This table contains 14 crystals that contain oxygen. Their minimum direct gaps were computed with G0W0@r2SCAN in VASP 6.6.1. Before the present calculations, all structures had been relaxed using PBEsol. The mean atomic mass follows from the composition and is therefore not a calculated result.

| crystal | mean atomic mass (u) | minimum direct gap (eV) |
|---|---|---|
| AlGa2Au3O6 (C2/m) | 71.1 | 1.653 |
| BiO2 (C2/c) | 80.3 | 2.370 |
| Ba2TiPbO6 (Fm-3m) | 62.6 | 2.809 |
| ZnO (rock salt) | 40.7 | 3.852 |
| LaAl2BiO6 (P-3m1) | 49.8 | 3.962 |
| TiSi3O8 (Cmmm) | 21.7 | 4.212 |
| NbAlO4 (P2_12_12) | 30.6 | 4.213 |
| ZrSi3O8 (Cmmm) | 25.3 | 5.335 |
| Na2InH4ClO4 (P4/nmm) | 22.0 | 6.320 |
| Ca2MgO3 (Immm) | 25.4 | 6.428 |
| Na2ScH4ClO4 (P4/nmm) | 16.2 | 7.188 |
| Li3AlGa2O6 (P-31m) | 23.6 | 7.334 |
| MgO (rock salt) | 20.2 | 7.708 |
| Na2BH4ClO4 (P4/nmm) | 13.4 | 8.005 |

A larger minimum direct gap is in general accompanied by a lower mean atomic mass. The tendency is not followed by Ca2MgO3 and TiSi3O8. Although the minimum direct gap of Ca2MgO3 is larger (6.428 eV against 4.212 eV), its mean atomic mass is higher than that of TiSi3O8 (25.4 u against 21.7 u). Among the crystals listed, Na2BH4ClO4 has the largest minimum direct gap, at 8.005 eV, and AlGa2Au3O6 the smallest, at 1.653 eV. The 3 crystals that contain sodium have a mean minimum direct gap of 7.171 eV, against 4.534 eV for the remaining ones.